The mean nearest-neighbour distance, formation energy and density of crystals that contain calcium

The table below lists the mean nearest-neighbour distance, formation energy and density of 10 crystals that contain calcium, all calculated with PBEsol in VASP.

```
crystal       structure  mean nearest-neighbour distance (Å)  formation energy (eV/atom)  density (g/cm³)
BaCaZrHfO6        F-43m                                2.227                      -3.375            6.426
CaCo2O4            Cmcm                                1.943                      -1.616            5.628
SrCa2PbO         P4/mmm                                2.650                      -1.582            5.453
CaCuAs           P4/nmm                                2.684                      -0.761            5.229
CaCdCu4Sn2S8      P-42m                                2.350                      -0.585            4.399
CaGe4S5          I4/mmm                                2.627                      -0.640            4.102
SrCa3O4            C2/m                                2.386                      -2.987            3.906
Ca3SiO            Pm-3m                                2.521                      -1.560            2.701
CaC2               C2/c                                1.687                       0.062            2.274
SrCa3          P6_3/mmc                                3.889                       0.014            1.984
```

Knowing the density of a crystal here tells us little about its mean nearest-neighbour distance. For the mean nearest-neighbour distance, the extremes are SrCa3 (3.889 Å) and CaC2 (1.687 Å), the former being the largest and the latter the smallest.

Calculations of this kind do not show whether all of these crystals can actually be made, and some of them exist only on paper.